For 11 point defects in crystals that contain tungsten, the table gives distance to the site's neighbours, maximum gap near the Fermi level and change in volume per atom. The values come from rev-vdW-DF2 calculations run in VASP 6.6.1.

```
crystal     crystal structure                      defect  mean distance to neighbours (Å)  max. gap near the Fermi level (eV)  change in volume (%)
W3MoTe8                  Imm2                    6.25% Bi                           2.8786                               0.608                 0.015
WMo3S8                   Pmm2   I-doped, cell of 24 atoms                           2.8037                               0.485                 3.436
W2Se3S                   P3m1   I-doped, cell of 24 atoms                           2.7770                               0.641                 0.912
W3MoSe8                 P-6m2  Te-doped, cell of 36 atoms                           2.7205                               0.789                 1.038
WMo3Te6Se2               P3m1  Br-doped, cell of 36 atoms                           2.6983                               0.530                -0.133
WMo3Te4S4                  Pm  Ta-doped, cell of 24 atoms                           2.6109                               0.430                 0.584
WMoS4                   P-6m2                      25% Cl                           2.5686                               0.204                 1.773
WMoSe2S2                 P3m1  Ta-doped, cell of 24 atoms                           2.5078                               0.508                 0.474
W2SeS3                     Cm   P-doped, cell of 36 atoms                           2.4328                               0.812                -0.864
W4TeSe3S4                  Pm                    12.5% Cr                           2.4091                               0.612                -0.990
W4Te3Se5                   Cm                       20% P                           2.4046                               0.312                -1.202
```

At the top of the range in maximum gap near the Fermi level stands P-doped W2SeS3 with 0.812 eV. At the bottom stands WMoS4 with 25% Cl with 0.204 eV. Across these crystals, knowing the change in volume per atom says little about the maximum gap near the Fermi level. Averaged over the 7 crystals that contain selenium, the maximum gap near the Fermi level is 0.601 eV. The remaining crystals average 0.432 eV.